**The distance to the site's neighbours and change in volume per atom of point defects in crystals that contain copper**

The table below lists the calculated distance to the site's neighbours and change in volume per atom of 21 point defects in crystals that contain copper. All values were obtained with PET-OMat-S in UPET 0.3.1.

```
crystal	crystal structure	defect	mean distance to neighbours (Å)	change in volume (%)
Cu3N	ReO3 type	11.1% Si	2.221	3.7
CrCuS2	R3m	Sn-doped, cell of 28 atoms	2.667	3.3
Al3Ni2Cu	P4mm	Ga-doped, cell of 24 atoms	2.839	2.7
AlCu	C2/m	10% Hg	2.789	2.7
CuP2	P2_1/c	Ag-doped, cell of 24 atoms	2.535	2.3
Cr2CuSe4	spinel	Ga-doped, cell of 28 atoms	2.454	2.2
Al3Cu2	P-3m1	Au-doped, cell of 30 atoms	2.721	1.9
LuInCu2	Heusler	6.25% Ag	2.898	1.2
GaCuSe2	I-42d	Te-doped, cell of 40 atoms	2.592	1.2
AlCuTe2	P3m1	Zn-doped, cell of 36 atoms	2.697	1.1
Al3CuRu	I4mm	Ge-doped, cell of 25 atoms	2.702	0.6
Rb2TiCu2S4	P4_2/mcm	6.25% P	2.311	0.4
AlCuRu2	Pmn2_1	25% Ge	2.678	0.3
Hf2Cu	I4/mmm	Zr-doped, cell of 27 atoms	3.039	0.2
MgCuBi	half-Heusler	Te-doped, cell of 24 atoms	2.783	-0.1
Co3CuN	Pm-3m	C-doped, cell of 40 atoms	1.859	-0.1
Al2NiCu	Cm	16.7% Fe	2.649	-0.5
BaZnCuAs2	I-4m2	Sr-doped, cell of 25 atoms	3.710	-1.3
Cu2AgSn	P-6m2	Ge-doped, cell of 32 atoms	2.524	-1.4
SrMgCuSb2	P3m1	Si-doped, cell of 30 atoms	2.574	-1.5
Al4CuRu	I422	Co-doped, cell of 24 atoms	2.504	-2.3
```

Among these crystals, Sr-doped BaZnCuAs2 has the largest distance to the site's neighbours, at 3.710 Å, and C-doped Co3CuN the smallest, at 1.859 Å. No consistent connection between change in volume per atom and distance to the site's neighbours can be read from these values.